### Summary of distance to the site's neighbours and change in volume per atom for tin-doped crystals

The following table contains calculated values of the distance to the site's neighbours and change in volume per atom for 13 tin-doped crystals. The calculations were performed in UPET 0.3.1 with PET-OMat-S+D3(BJ).

| crystal | crystal structure | defect | mean distance to neighbours (Å) | change in volume (%) |
|---|---|---|---|---|
| Ba2Ge | Pnma | Sn-doped, cell of 24 atoms | 3.6343 | 1.5 |
| MgTe | wurtzite | Sn-doped, cell of 48 atoms | 3.0753 | 1.1 |
| Sb4Te3Se3 | P-1 | Sn-doped, cell of 30 atoms | 3.0231 | −0.2 |
| GaIn3Se4 | P3m1 | Sn-doped, cell of 32 atoms | 2.7333 | 1.5 |
| BiSbS2I2 | Pmc2_1 | Sn-doped, cell of 24 atoms | 2.7201 | −0.4 |
| InSe | R3m | Sn-doped, cell of 28 atoms | 2.7022 | 0.2 |
| Ga2In2Se3S | P3m1 | Sn-doped, cell of 32 atoms | 2.6539 | 1.4 |
| Al3In2As5 | C2 | Sn-doped, cell of 30 atoms | 2.6305 | 1.8 |
| AlAs | Imm2 | Sn-doped, −1.5% biaxial strain in the (110) plane, cell of 32 atoms | 2.6027 | 0.7 |
| GaInO3 | R32 | Sn-doped, cell of 40 atoms | 2.1142 | 0.0 |
| ScAl2InN4 | I-4 | Sn-doped, cell of 32 atoms | 2.1030 | 0.2 |
| TaSbO5 | Pm | Sn-doped, cell of 28 atoms | 2.0546 | 1.4 |
| KNa2AsO4 | I-42m | Sn-doped, cell of 32 atoms | 1.9688 | 3.4 |

At 3.6343 Å, the distance to the site's neighbours of Sn-doped Ba2Ge is the largest in this set. That of Sn-doped KNa2AsO4, at 1.9688 Å, is the smallest. Comparing change in volume per atom with distance to the site's neighbours across the table does not reveal a consistent trend. For the 3 crystals in the table that contain oxygen, the mean distance to the site's neighbours amounts to 2.0459 Å. The remaining crystals average 2.7878 Å.